# Computed formation energy, bulk modulus, Debye temperature and longitudinal speed of sound of crystals that contain strontium

Below are calculated formation energy, bulk modulus, Debye temperature and longitudinal speed of sound for 12 crystals that contain strontium. The calculations used MACE-MPA-0+D3(BJ) and ran in MACE.

\begin{tabular}{lrrrrr}
\hline
crystal & structure & formation energy (eV/atom) & bulk modulus (GPa) & elastic Debye temperature (K) & longitudinal speed of sound (km/s) \\
\hline
Sr2ZrPdO6 & Fm-3m & -2.540 & 145.8 & 477.66 & 6.349 \\
Ba2Sr2ZrHf3O12 & P-1 & -3.584 & 157.8 & 474.16 & 6.129 \\
BaSr2Si6N2O12 & P-3 & -2.897 & 71.1 & 435.96 & 5.597 \\
SrAgPO4 & Cmcm & -2.369 & 85.2 & 296.75 & 4.872 \\
Sr2TaBiO6 & P2\_1/c & -2.695 & 117.5 & 347.17 & 4.957 \\
Sr3ZnO4 & Pm-3m & -2.472 & 99.3 & 465.00 & 5.968 \\
SrCd2O3 & Immm & -1.742 & 96.2 & 329.91 & 4.733 \\
SrCaO4 & C2/m & -2.186 & 90.9 & 399.00 & 5.897 \\
Ba2SrZrTi2O9 & P-3m1 & -3.374 & 167.5 & 580.59 & 7.223 \\
Sr3ZrTi2O9 & P-3m1 & -3.398 & 169.7 & 625.47 & 7.695 \\
Sr3Si6N2O12 & P-3 & -2.891 & 73.4 & 468.37 & 5.889 \\
BaSrZrTiO6 & F-43m & -3.396 & 164.4 & 567.39 & 7.183 \\
\hline
\end{tabular}

Crystals with a higher Debye temperature mostly have a lower formation energy. The rule is not strict, though. Sr2ZrPdO6 and BaSr2Si6N2O12 go against the trend. The Debye temperature is 477.66 K for Sr2ZrPdO6 and 435.96 K for BaSr2Si6N2O12. But the formation energy is −2.540 eV/atom for Sr2ZrPdO6 and −2.897 eV/atom for BaSr2Si6N2O12, so it is higher for Sr2ZrPdO6. Ba2SrZrTi2O9 breaks the pattern too when set beside Ba2Sr2ZrHf3O12. It has the higher Debye temperature of the two, 580.59 K against 474.16 K. Its formation energy of −3.374 eV/atom is still higher than the −3.584 eV/atom found for Ba2Sr2ZrHf3O12. The formation energy ranges from −3.584 eV/atom for Ba2Sr2ZrHf3O12 up to −1.742 eV/atom for SrCd2O3. Ba2Sr2ZrHf3O12 and Sr3ZnO4 have nearly the same Debye temperature, 474.16 K and 465.00 K. Their formation energy differs clearly, though: −3.584 eV/atom against −2.472 eV/atom.